Using PBE+D3(BJ) in GPAW, we calculated the volume per atom, density of states near the Fermi level and density of 11 crystals that contain tungsten, and the results are collected in the table below. The mean atomic mass is given by the formula of each crystal, not by the calculations.

| crystal | volume per atom (Å³) | mean atomic mass (u) | DOS within 0.2 eV of the Fermi level (states/eV per atom) | density (g/cm³) |
|---|---|---|---|---|
| VWO4 (P-6m2) | 11.028 | 50 | 0.3 | 7.50 |
| WMoS2O2 (P-6m2) | 14.298 | 63 | 0.1 | 7.28 |
| WSeC (Pmn2_1) | 15.131 | 92 | 0.3 | 10.05 |
| In2W2PC (Amm2) | 16.541 | 107 | 0.5 | 10.71 |
| ReW2S6 (Cm) | 17.088 | 83 | 0.5 | 8.06 |
| TaWS4 (Cm) | 17.898 | 82 | 0.4 | 7.62 |
| PtWS4 (P-6m2) | 18.035 | 85 | 0.5 | 7.78 |
| ReWSe2S2 (P3m1) | 18.216 | 99 | 0.5 | 9.00 |
| In2W2GeP (Amm2) | 18.893 | 117 | 0.5 | 10.27 |
| VWTe2S2 (P-6m2) | 20.072 | 92 | 0.4 | 7.64 |
| WSnSe3S (P3m1) | 21.546 | 95 | 0.3 | 7.34 |

As a loose trend, the density of states near the Fermi level is higher in those crystals whose density is higher. One pair that breaks the pattern is WSeC and PtWS4. Although WSeC has a higher density (10.05 g/cm³, compared with 7.78 g/cm³ for PtWS4), its density of states near the Fermi level is lower (0.3 states/eV per atom, compared with 0.5 states/eV per atom). No crystal in the table has a density above that of In2W2PC, which comes to 10.71 g/cm³, and none falls below that of WMoS2O2, at 7.28 g/cm³.